We run the chgnet package with CHGNet 0.3.0 on 11 crystals with the hcp structure and report their calculated mean nearest-neighbour distance and lattice parameter c in the table.

| crystal | mean nearest-neighbour distance (Å) | c (Å) |
|---|---|---|
| Fe | 2.42 | 3.920 |
| Zn | 2.66 | 4.997 |
| Os | 2.69 | 4.314 |
| Re | 2.76 | 4.474 |
| Pd | 2.79 | 4.537 |
| Li | 3.07 | 5.038 |
| Mg | 3.16 | 5.133 |
| Sc | 3.26 | 5.302 |
| Lu | 3.47 | 5.650 |
| Gd | 3.60 | 5.873 |
| Cs | 5.52 | 9.028 |

A larger lattice parameter c tends to go with a larger mean nearest-neighbour distance in this set. Zn and Re run against this tendency: Zn has the larger lattice parameter c of the two (4.997 Å against 4.474 Å), yet its mean nearest-neighbour distance, 2.66 Å, is smaller than that of Re, 2.76 Å. Of all entries, Cs has the largest lattice parameter c, at 9.028 Å, and Fe has the smallest, at 3.920 Å.